Listed below are 10 crystals that contain oxygen together with their mean nearest-neighbour distance, density and band gap. These values were obtained from calculations with r2SCAN performed in GPAW. The mean atomic mass given in the table was not a result of the calculations but followed directly from the chemical formula.

<table>
<tr><th>crystal</th><th>mean nearest-neighbour distance (Å)</th><th>density (g/cm³)</th><th>band gap (eV)</th><th>mean atomic mass (u)</th></tr>
<tr><td>LaLuO3 (cubic perovskite)</td><td>2.29</td><td>7.99</td><td>1.81</td><td>72.38</td></tr>
<tr><td>SrZr2PbO6 (P4/mmm)</td><td>2.24</td><td>6.68</td><td>3.59</td><td>57.33</td></tr>
<tr><td>BaNbO3 (cubic perovskite)</td><td>2.22</td><td>6.71</td><td>0.00</td><td>55.65</td></tr>
<tr><td>CsRbO2 (Pmmn)</td><td>2.19</td><td>4.28</td><td>2.24</td><td>62.59</td></tr>
<tr><td>InAuO (P4_222)</td><td>2.13</td><td>8.76</td><td>0.00</td><td>109.26</td></tr>
<tr><td>TiTa2NbO8 (Immm)</td><td>2.01</td><td>7.60</td><td>0.00</td><td>52.56</td></tr>
<tr><td>MgO (zinc blende)</td><td>1.98</td><td>2.80</td><td>4.34</td><td>20.15</td></tr>
<tr><td>CaCo2O4 (spinel)</td><td>1.97</td><td>4.90</td><td>1.69</td><td>31.71</td></tr>
<tr><td>MgZnO2 (R3m)</td><td>1.97</td><td>4.28</td><td>2.22</td><td>30.42</td></tr>
<tr><td>ZnGeO3 (R-3)</td><td>1.90</td><td>6.25</td><td>3.13</td><td>37.20</td></tr>
</table>

Of the crystals in the table, LaLuO3 had the largest mean nearest-neighbour distance, at 2.29 Å, and ZnGeO3 the smallest, at 1.90 Å. In most cases, a higher mean atomic mass was accompanied by a larger mean nearest-neighbour distance. This did not hold for InAuO and SrZr2PbO6. The mean atomic mass of InAuO, 109.26 u, exceeded that of SrZr2PbO6, 57.33 u, but the mean nearest-neighbour distance of InAuO was smaller, at 2.13 Å against 2.24 Å.